# Change in volume per atom and distance to the site's neighbours of point defects in crystals that contain selenium

Here we look at 12 point defects in crystals that contain selenium. Their change in volume per atom and distance to the site's neighbours were calculated in VASP with PBE+D3(BJ), and the table below shows the results.

```
crystal     crystal structure                                                               defect  change in volume (%)  mean distance to neighbours (Å)
HfSnSe3S                 P3m1                                           Br-doped, cell of 24 atoms                 2.672                            2.884
Hf2TiSe3S3               P3m1                                           Bi-doped, cell of 36 atoms                 1.585                            2.880
HfSe2               CdI2 type                    25% Br, −0.75% biaxial strain in the (0001) plane                 1.374                            2.762
TaMoSe2S2               P-6m2                                                               25% Sb                 1.876                            2.751
TiSn2Se6                P-3m1                                                               25% In                −0.659                            2.731
Se                     P3_221                                                             11.1% Sb                −0.235                            2.669
TeSe                   P3_221  P-doped, +1.6% biaxial strain in the (0001) plane, cell of 24 atoms                −1.766                            2.570
Pt4Te4Se3S               P3m1                                                               25% As                −2.992                            2.539
W4Se7S                   P3m1                                           Ta-doped, cell of 36 atoms                 0.255                            2.512
NbW2MoSe8                Pmm2                                           Cl-doped, cell of 24 atoms                −1.702                            2.472
Ga2TeSe                 P-6m2                                                               25% As                −1.563                            2.459
WSeS                    P-6m2                                                                25% V                −0.984                            2.412
```

Crystals with a larger change in volume per atom tend to have a larger distance to the site's neighbours as well. Contrary to this tendency, WSeS with 25% V has a larger change in volume per atom than Pt4Te4Se3S with 25% As (−0.984 % against −2.992 %), while its distance to the site's neighbours is smaller (2.412 Å against 2.539 Å).

Another counterexample is found in Ta-doped W4Se7S and TiSn2Se6 with 25% In, since Ta-doped W4Se7S has the larger change in volume per atom of the two (0.255 %, compared with −0.659 % for TiSn2Se6 with 25% In) and yet its distance to the site's neighbours, 2.512 Å, is smaller than the 2.731 Å of TiSn2Se6 with 25% In. As for the distance to the site's neighbours, the two ends of the range are marked by Br-doped HfSnSe3S with 2.884 Å and by WSeS with 25% V with 2.412 Å.